### Computed minimum direct gap, shear modulus, bulk modulus and longitudinal speed of sound for a set of crystals that contain ruthenium

We calculated the minimum direct gap, shear modulus, bulk modulus and longitudinal speed of sound of 6 crystals that contain ruthenium with PBEsol, using VASP 6.6.1, and collect the results in the table below.

```
crystal     structure  minimum direct gap (eV)  shear modulus (GPa)  bulk modulus (GPa)  longitudinal speed of sound (km/s)
Ba2RuH6         Fm-3m                      2.1                   21                  45                                 3.8
Ru2SiGe          P2_1                      0.3                  100                 212                                 6.1
NbRuAs   half-Heusler                      1.5                   71                 203                                 5.9
FeRuS4           P2/m                      1.0                  123                 175                                 7.8
RuS2             Pa-3                      0.8                  132                 197                                 7.7
RuSe2            Pa-3                      0.5                  103                 161                                 6.0
```

Among the crystals considered, FeRuS4 has the highest longitudinal speed of sound (7.8 km/s), whereas Ba2RuH6 has the lowest longitudinal speed of sound (3.8 km/s). In general, the longitudinal speed of sound increases with the shear modulus, so that a higher shear modulus mostly goes along with a higher longitudinal speed of sound. Comparing RuS2 and FeRuS4 shows a deviation from this behaviour, since RuS2 combines a higher shear modulus (132 GPa against 123 GPa) with a longitudinal speed of sound that is lower (7.7 km/s against 7.8 km/s).